This table covers 7 crystals of space group P2/m that contain fluorine. It gives their density and mean nearest-neighbour distance, calculated with SevenNet-l3i5. The program was SevenNet 0.13.0. The mean atomic mass is taken directly from the formula.

| crystal | mean atomic mass (u) | density (g/cm³) | mean nearest-neighbour distance (Å) |
|---|---|---|---|
| Ag4OF | 77.75 | 8.5 | 2.382 |
| NaLi2F3 | 15.64 | 2.6 | 2.124 |
| LuYF6 | 47.23 | 5.4 | 2.225 |
| LaLuF6 | 53.48 | 5.6 | 2.270 |
| Mg3CdF8 | 28.11 | 3.7 | 2.033 |
| LuScF6 | 41.74 | 5.3 | 2.156 |
| Mg3HgF8 | 35.46 | 4.6 | 2.041 |

- As a rule, the mean atomic mass is higher where the mean nearest-neighbour distance is larger. The rule is not strict.
- An exception: NaLi2F3 has a larger mean nearest-neighbour distance than Mg3CdF8 (2.124 Å against 2.033 Å). Its mean atomic mass is lower all the same (15.64 u against 28.11 u).
- The mean nearest-neighbour distance ranges from 2.033 Å for Mg3CdF8 to 2.382 Å for Ag4OF.